I ran revPBE calculations in FLEUR MaX-R8.1 for 6 crystals of space group Pmm2, and the table gives the resulting densities of states near the Fermi level. The structures were not relaxed in these runs, as that had already been done with LDA. Unlike the other columns, the mean atomic mass came from the formula alone.

| crystal | DOS within 0.2 eV of the Fermi level (states/eV per atom) | mean atomic mass (u) |
|---|---|---|
| AgPtMo2 | 0.568 | 123.7 |
| Ni3Cu3Sb2 | 0.527 | 76.3 |
| In3Cu3Sb2 | 0.432 | 97.3 |
| Cu3Pd3Sb2 | 0.383 | 94.2 |
| Cu3Au3Sb2 | 0.337 | 128.1 |
| Cu3Ag3Sb2 | 0.283 | 94.7 |

Across these crystals, knowing the mean atomic mass told little about the density of states near the Fermi level. The lowest density of states near the Fermi level belonged to Cu3Ag3Sb2 (0.283 states/eV per atom) and the highest density of states near the Fermi level to AgPtMo2 (0.568 states/eV per atom).